Calculations with HSE06 in the unnamed plane-wave code provided the substitution energy and maximum atomic spin moment of 12 germanium-doped crystals, which are summarized in the table below.

```
crystal   crystal structure                      defect  substitution energy (eV)  max. spin moment of an atom (μB)
ZrZnN2                 P3m1  Ge-doped, cell of 36 atoms                     4.266                              0.27
Y2O3                   C2/m  Ge-doped, cell of 45 atoms                    10.102                              0.75
MoBi6O12                R-3  Ge-doped, cell of 57 atoms                    -0.765                              0.51
InBiO3                  R3c  Ge-doped, cell of 40 atoms                     0.871                              0.19
BaTiO3                  R3m  Ge-doped, cell of 35 atoms                     9.579                              0.68
BeS             zinc blende  Ge-doped, cell of 54 atoms                     6.082                              0.48
In2Si2O7               C2/m  Ge-doped, cell of 33 atoms                     2.593                              0.28
Al4Bi2O9               Pbam  Ge-doped, cell of 30 atoms                     0.406                              0.18
LaAsO4               I4_1/a  Ge-doped, cell of 24 atoms                     1.997                              0.24
TaNO                   C2/m  Ge-doped, cell of 36 atoms                     6.389                              0.60
Ta2O5                  C2/c  Ge-doped, cell of 28 atoms                     7.332                              0.81
MgSiN2               Pna2_1  Ge-doped, cell of 32 atoms                     7.008                              0.23
```

The largest maximum atomic spin moment in the table belongs to Ge-doped Ta2O5, at 0.81 μB, and the smallest to Ge-doped Al4Bi2O9, at 0.18 μB. When the crystals are compared pairwise, the one with the higher substitution energy mostly has the larger maximum atomic spin moment too. An exception is found in Ge-doped MgSiN2 and Ge-doped MoBi6O12. The substitution energy is 7.008 eV for Ge-doped MgSiN2 and -0.765 eV for Ge-doped MoBi6O12, so Ge-doped MgSiN2 has the higher substitution energy, while its maximum atomic spin moment, 0.23 μB, is smaller than that of Ge-doped MoBi6O12, 0.51 μB.

Each defect is taken as neutral, and its energy is computed for atoms exchanged with the pure elements.